The following table contains calculated band gap, electron affinity and ionisation energy for 9 single layers. All calculations used SCAN and were run in VASP. The atomic positions and cell parameters used were those obtained from a previous rev-vdW-DF2 relaxation.

```
crystal  band gap (eV)  electron affinity (eV)  ionisation energy (eV)
BN                5.23                   0.839                   6.068
SnO               2.87                   2.830                   5.695
Ge2SeS            1.49                   3.307                   4.792
SnSe              1.10                   3.332                   4.436
WMoTe4            1.20                   3.662                   4.867
MoTe2             1.20                   3.767                   4.969
WS2               1.94                   3.951                   5.889
CrBr3             2.53                   4.560                   7.090
MoO3              1.93                   6.956                   8.890
```

- BN shows the largest band gap of all entries, 5.23 eV. At the other end of the range lies SnSe, with 1.10 eV.
- In most cases, a crystal whose band gap is larger also has an ionisation energy that is higher.
- SnO and MoO3 depart from this trend: SnO has the larger band gap (2.87 eV against 1.93 eV), yet its ionisation energy is lower (5.695 eV against 8.890 eV).
- WS2 and MoO3 have almost the same band gap (1.94 eV and 1.93 eV) but clearly different values of ionisation energy (5.889 eV and 8.890 eV).